A table of formation energy, elastic constant C33 and Young's modulus for crystals of three elements

For 16 crystals of three elements, we calculate the formation energy, elastic constant C33 and Young's modulus with SevenNet-l3i5, running the calculations in SevenNet 0.13.0, and collect the results in the table below.

```json
[
  {"crystal": "HfTiO2", "structure": "P-6", "formation energy (eV/atom)": -2.49, "C33 (GPa)": 456.46, "Young's modulus (GPa)": 258.8},
  {"crystal": "Cs2CdCl4", "structure": "I4/mmm", "formation energy (eV/atom)": -1.68, "C33 (GPa)": 29.61, "Young's modulus (GPa)": 11.9},
  {"crystal": "Al5GaN6", "structure": "P31m", "formation energy (eV/atom)": -1.30, "C33 (GPa)": 358.15, "Young's modulus (GPa)": 279.7},
  {"crystal": "MgBi2O6", "structure": "P4_2/mnm", "formation energy (eV/atom)": -1.24, "C33 (GPa)": 241.18, "Young's modulus (GPa)": 134.4},
  {"crystal": "Al4CoIr2", "structure": "R-3m", "formation energy (eV/atom)": -0.81, "C33 (GPa)": 260.80, "Young's modulus (GPa)": 122.1},
  {"crystal": "GaAlN2", "structure": "P4/mmm", "formation energy (eV/atom)": -0.60, "C33 (GPa)": 311.89, "Young's modulus (GPa)": 314.2},
  {"crystal": "FeCoSi4", "structure": "R-3m", "formation energy (eV/atom)": -0.46, "C33 (GPa)": 227.45, "Young's modulus (GPa)": 52.4},
  {"crystal": "Ni2IrSi6", "structure": "I4/mmm", "formation energy (eV/atom)": -0.42, "C33 (GPa)": 210.89, "Young's modulus (GPa)": 70.2},
  {"crystal": "ScHf3Al12", "structure": "P4mm", "formation energy (eV/atom)": -0.42, "C33 (GPa)": 140.63, "Young's modulus (GPa)": 86.4},
  {"crystal": "Al2Ni9Ge", "structure": "P-3m1", "formation energy (eV/atom)": -0.41, "C33 (GPa)": 334.14, "Young's modulus (GPa)": 202.1},
  {"crystal": "Be4HgTe5", "structure": "I-4m2", "formation energy (eV/atom)": -0.32, "C33 (GPa)": 71.31, "Young's modulus (GPa)": 52.8},
  {"crystal": "MgNi4Si", "structure": "P-6m2", "formation energy (eV/atom)": -0.31, "C33 (GPa)": 277.94, "Young's modulus (GPa)": 101.1},
  {"crystal": "TiTaCo6", "structure": "P-6m2", "formation energy (eV/atom)": -0.27, "C33 (GPa)": 329.79, "Young's modulus (GPa)": 155.8},
  {"crystal": "In3AsP2", "structure": "I-4m2", "formation energy (eV/atom)": -0.23, "C33 (GPa)": 88.50, "Young's modulus (GPa)": 74.9},
  {"crystal": "NaAlSi", "structure": "P4/nmm", "formation energy (eV/atom)": -0.12, "C33 (GPa)": 54.40, "Young's modulus (GPa)": 37.9},
  {"crystal": "MnFe2Ni9", "structure": "P-3m1", "formation energy (eV/atom)": -0.09, "C33 (GPa)": 327.10, "Young's modulus (GPa)": 209.4}
]
```

Crystals with a higher elastic constant C33 mostly have a higher Young's modulus as well. With an elastic constant C33 of 227.45 GPa, FeCoSi4 outranks In3AsP2 at 88.50 GPa. Its Young's modulus, however, comes out lower: 52.4 GPa for FeCoSi4 against 74.9 GPa for In3AsP2. Al2Ni9Ge and GaAlN2 break the pattern too. Al2Ni9Ge has the higher elastic constant C33, 334.14 GPa against 311.89 GPa, yet its Young's modulus of 202.1 GPa is lower than the 314.2 GPa of GaAlN2. The elastic constant C33 ranges from 29.61 GPa for Cs2CdCl4 up to 456.46 GPa for HfTiO2.